Table of gap between filled and empty levels, distance to the site's neighbours and maximum atomic spin moment for point defects in crystals that contain tungsten

The table lists the gap between filled and empty levels, distance to the site's neighbours and maximum atomic spin moment of 8 point defects in crystals that contain tungsten, all calculated with r2SCAN in VASP.

```
crystal     crystal structure                             defect  gap between filled and empty levels (eV)  mean distance to neighbours (Å)  max. spin moment of an atom (μB)
WSnO5                      C2         In-doped, cell of 28 atoms                                     0.719                            2.147                               0.7
W2Mo2Se3S5                  –                     16.7% I, sheet                                     0.574                            2.901                               0.7
Cu2WS4                      –                    6.25% As, sheet                                     0.418                            2.395                               0.2
W2MoSe3S3                   –  Br-doped, sheet, cell of 27 atoms                                     0.283                            2.694                               0.5
WO3                    P6/mmm                           16.7% Hf                                     0.000                            2.033                               0.2
BaWO4                  I4_1/a         Nb-doped, cell of 24 atoms                                     0.000                            1.859                               0.2
Na2WO4                 spinel         Ta-doped, cell of 28 atoms                                     0.000                            1.862                               0.2
Sr2NiWO6                 I4/m                            8.33% N                                     0.000                            1.887                               1.5
```

Averaged over the 3 crystals that contain sulfur, the gap between filled and empty levels was 0.425 eV. For the rest it was 0.144 eV. In most cases, a larger gap between filled and empty levels went with a larger distance to the site's neighbours. One counterexample was In-doped WSnO5, whose gap between filled and empty levels of 0.719 eV was larger than that of Br-doped W2MoSe3S3, at 0.283 eV. Its distance to the site's neighbours, 2.147 Å, was nevertheless smaller than the 2.694 Å found for Br-doped W2MoSe3S3.